Densities of states near the Fermi level computed for crystals of four elements

Listed below are the densities of states near the Fermi level of 16 crystals of four elements, as calculated using PBEsol+D3(BJ) and the GPAW code. These calculations were performed on structures relaxed earlier with r2SCAN. The mean atomic mass was obtained from the formula and not from the calculations.

| crystal | structure | DOS within 0.2 eV of the Fermi level (states/eV per atom) | mean atomic mass (u) |
|---|---|---|---|
| CdAu2GeTe4 | Amm2 | 0.45 | 136.2 |
| Zn2CdSnO4 | P3m1 | 0.08 | 53.2 |
| GaInSbP | P3m1 | 0.15 | 84.3 |
| CdAu2GeS4 | Amm2 | 0.21 | 88.4 |
| Al2GaBiAs2 | P3m1 | 0.04 | 80.4 |
| Ga2CdSnO6 | P-6m2 | 0.10 | 46.7 |
| In2CdSnO6 | P-6m2 | 0.09 | 55.7 |
| In2B2Sb3As | Pmm2 | 0.16 | 86.4 |
| GaIn2BiP2 | P3m1 | 0.04 | 95.0 |
| GaCu2AgSe4 | I-42m | 0.66 | 77.6 |
| GaIn2Te2Se | Immm | 0.37 | 105.6 |
| AlIn2SbP2 | P3m1 | 0.05 | 73.4 |
| AlGaAsN | Cm | 0.13 | 46.4 |
| Zn2CdCuO4 | P3m1 | 0.54 | 46.3 |
| Si3Ge3SnC | Pmm2 | 0.12 | 54.1 |
| Si2GeSnC2 | Imm2 | 0.26 | 45.3 |

The mean atomic mass of Ga2CdSnO6 (46.7 u) is close to that of Zn2CdCuO4 (46.3 u), whereas the density of states near the Fermi level is clearly different, 0.10 states/eV per atom against 0.54 states/eV per atom. A comparison of the mean atomic mass with the density of states near the Fermi level reveals no clear trend for the crystals listed. The 3 crystals that contain aluminium have a mean density of states near the Fermi level of 0.07 states/eV per atom, compared with 0.25 states/eV per atom for the remainder.

The present calculations give no indication of whether every crystal considered can be synthesised. Some exist only as hypothetical structures.